The volume per atom and lattice parameter b of 16 crystals of space group Cm that contain arsenic appear in the table that follows. They come from calculations with optB88-vdW, carried out in SIESTA 5.4.2. The mean atomic mass column is obtained from the formula alone, not from the computed results.

| crystal | volume per atom (Å³) | mean atomic mass (u) | b (Å) |
|---|---|---|---|
| In6AsP5 | 27.42 | 77 | 4.27 |
| Ga3SbAsP3 | 23.42 | 62 | 3.97 |
| AlGa3AsP3 | 21.97 | 50 | 3.96 |
| AlGa2In2BAs6 | 23.91 | 71 | 4.05 |
| Mg6SbAs3 | 23.09 | 49 | 4.40 |
| AlGa3In2As6 | 25.88 | 76 | 4.18 |
| AsP3 | 21.43 | 42 | 3.48 |
| Al6AsP5 | 21.70 | 33 | 3.95 |
| AlGaIn2B2As6 | 22.09 | 66 | 3.92 |
| Al4AsN3 | 13.51 | 28 | 3.36 |
| GaAsTeSe2 | 25.79 | 86 | 3.92 |
| B6AsP5 | 12.48 | 25 | 3.28 |
| AlIn2B3As6 | 20.41 | 62 | 3.80 |
| Ga6AsP5 | 21.76 | 54 | 3.95 |
| Ga3InAsP3 | 23.34 | 61 | 4.04 |
| Bi3As | 33.28 | 175 | 4.43 |

The largest lattice parameter b in the table belongs to Bi3As, at 4.43 Å, and the smallest to B6AsP5, at 3.28 Å. Crystals with a larger lattice parameter b tend, on the whole, to have a larger volume per atom as well.

Compare Mg6SbAs3 with GaAsTeSe2: Mg6SbAs3 has the larger lattice parameter b, 4.40 Å as against 3.92 Å, and yet its volume per atom (23.09 Å³) is smaller than that of GaAsTeSe2 (25.79 Å³). A near match in lattice parameter b between Mg6SbAs3 and Bi3As (4.40 Å against 4.43 Å) does not carry over to the volume per atom, which is 23.09 Å³ for Mg6SbAs3 and 33.28 Å³ for Bi3As.